**Outward shift of the neighbours and maximum shift of a host atom for a set of point defects in crystals that contain cadmium**

Below you will find 16 point defects in crystals that contain cadmium with their outward shift of the neighbours and maximum shift of a host atom, all of them computed with Stillinger-Weber in LAMMPS.

```json
[
  {"crystal": "Zn2Cd2HgS5", "crystal structure": "R3m", "defect": "Cd vacancy (site 2 of 2), cell of 29 atoms", "mean outward shift of neighbours (Å)": -0.29, "max. shift of a host atom (Å)": 0.440},
  {"crystal": "Cd4Te2SeS", "crystal structure": "Pmm2", "defect": "Se-on-Te antisite, cell of 32 atoms", "mean outward shift of neighbours (Å)": -0.12, "max. shift of a host atom (Å)": 0.122},
  {"crystal": "Zn3CdHg3Te7", "crystal structure": "R3m", "defect": "Zn-on-Hg antisite (site 2 of 3), cell of 42 atoms", "mean outward shift of neighbours (Å)": -0.12, "max. shift of a host atom (Å)": 0.135},
  {"crystal": "ZnCdSe2", "crystal structure": "P-4m2", "defect": "Zn-on-Cd antisite, cell of 32 atoms", "mean outward shift of neighbours (Å)": -0.11, "max. shift of a host atom (Å)": 0.114},
  {"crystal": "Cd4SeS3", "crystal structure": "P3m1", "defect": "S-on-Se antisite, cell of 32 atoms", "mean outward shift of neighbours (Å)": -0.05, "max. shift of a host atom (Å)": 0.064},
  {"crystal": "CdS", "crystal structure": "R3m", "defect": "S vacancy, −0.75% biaxial strain in the (111) plane, cell of 31 atoms", "mean outward shift of neighbours (Å)": -0.02, "max. shift of a host atom (Å)": 0.026},
  {"crystal": "ZnCdHgS3", "crystal structure": "P3m1", "defect": "Cd-on-Hg antisite, cell of 24 atoms", "mean outward shift of neighbours (Å)": -0.01, "max. shift of a host atom (Å)": 0.016},
  {"crystal": "Cd5HgS6", "crystal structure": "P3m1", "defect": "S vacancy (site 2 of 6), cell of 35 atoms", "mean outward shift of neighbours (Å)": 0.00, "max. shift of a host atom (Å)": 0.002},
  {"crystal": "ZnCd3S4", "crystal structure": "P-43m", "defect": "S vacancy, cell of 31 atoms", "mean outward shift of neighbours (Å)": 0.00, "max. shift of a host atom (Å)": 0.114},
  {"crystal": "Cd6SeS5", "crystal structure": "Cm", "defect": "S vacancy (site 2 of 5), cell of 35 atoms", "mean outward shift of neighbours (Å)": 0.02, "max. shift of a host atom (Å)": 0.039},
  {"crystal": "Cd2SeS", "crystal structure": "Pmn2_1", "defect": "Se-on-S antisite, cell of 32 atoms", "mean outward shift of neighbours (Å)": 0.06, "max. shift of a host atom (Å)": 0.059},
  {"crystal": "Cd3Se2S", "crystal structure": "P3m1", "defect": "Cd vacancy (site 3 of 6), cell of 35 atoms", "mean outward shift of neighbours (Å)": 0.06, "max. shift of a host atom (Å)": 0.072},
  {"crystal": "ZnCdSeS", "crystal structure": "P3m1", "defect": "Se-on-S antisite, cell of 36 atoms", "mean outward shift of neighbours (Å)": 0.07, "max. shift of a host atom (Å)": 0.080},
  {"crystal": "Zn3Cd3TeSe3S2", "crystal structure": "P31m", "defect": "Te-on-Cd antisite, cell of 36 atoms", "mean outward shift of neighbours (Å)": 0.11, "max. shift of a host atom (Å)": 0.142},
  {"crystal": "ZnCd3Te2Se2", "crystal structure": "P3m1", "defect": "Te-on-Se antisite (next to 3 Cd and 1 Zn), cell of 32 atoms", "mean outward shift of neighbours (Å)": 0.11, "max. shift of a host atom (Å)": 0.120},
  {"crystal": "CdZnS2", "crystal structure": "P3m1", "defect": "Cd-on-Zn antisite (site 2 of 2), cell of 32 atoms", "mean outward shift of neighbours (Å)": 0.12, "max. shift of a host atom (Å)": 0.147}
]
```

The Cd-on-Zn antisite in CdZnS2 has the largest outward shift of the neighbours in the table, 0.12 Å, and the Cd vacancy in Zn2Cd2HgS5 the smallest, -0.29 Å. Comparing the outward shift of the neighbours with the maximum shift of a host atom, there is no clear relation between them for this set of crystals. The 4 crystals that contain mercury have a mean outward shift of the neighbours of -0.10 Å, the others one of 0.02 Å.